# Crystals that contain gallium: net spin moments per atom

The following 8 crystals that contain gallium are listed with their net spin moments per atom, as calculated with LDA in the program CP2K 2026.2. All structures used here had previously been relaxed with PBE. The mean atomic mass in the table is not a result of the calculations but follows directly from the chemical formula.

```
crystal               mean atomic mass (u)  net moment per atom (μB)
Mn3GaFe3Ge (P4mm)                     59.3                       1.6
Mn6GaBi (P-6m2)                       76.0                       1.5
MnGaGe (P4/nmm)                       65.8                       0.7
GaFeSb2O6 (R3)                        46.5                       0.5
GaFeAs2O6 (R3m)                       37.1                       0.5
GaInCu2O5 (P6_3/mmc)                  43.5                       0.0
MnGa2Se4 (I-42m)                      72.9                       0.0
VGaGe2 (P3m1)                         66.5                       0.0
```

No consistent pattern links the net spin moment per atom to the mean atomic mass in these data. Of the crystals listed, 4 contain manganese. Their mean net spin moment per atom is 0.9 μB, while that of the others is 0.2 μB.